Calculated band gaps of crystals of space group Pm that contain sulfur

We calculated the band gaps of 8 crystals of space group Pm that contain sulfur with PBE in GPAW 26.7.0, and the table summarizes the results. Structural relaxation was done beforehand with PBEsol. No calculation was needed for the mean atomic mass, since it follows from the formula.

| crystal | mean atomic mass (u) | band gap (eV) |
|---|---|---|
| Sn4Te3S | 111.21 | 0.000 |
| Hg4Te2SeS | 146.07 | 0.000 |
| Zn3CdS4 | 54.60 | 1.817 |
| MgCd5Se3S3 | 76.62 | 1.038 |
| Al4SeS3 | 35.38 | 1.874 |
| In4SeS3 | 79.30 | 0.747 |
| Ga4SeS3 | 56.76 | 1.742 |
| Zn2Hg4Te3S3 | 117.67 | 0.000 |

The mean atomic mass and the band gap tend to move in opposite directions here: a higher mean atomic mass usually comes with a smaller band gap.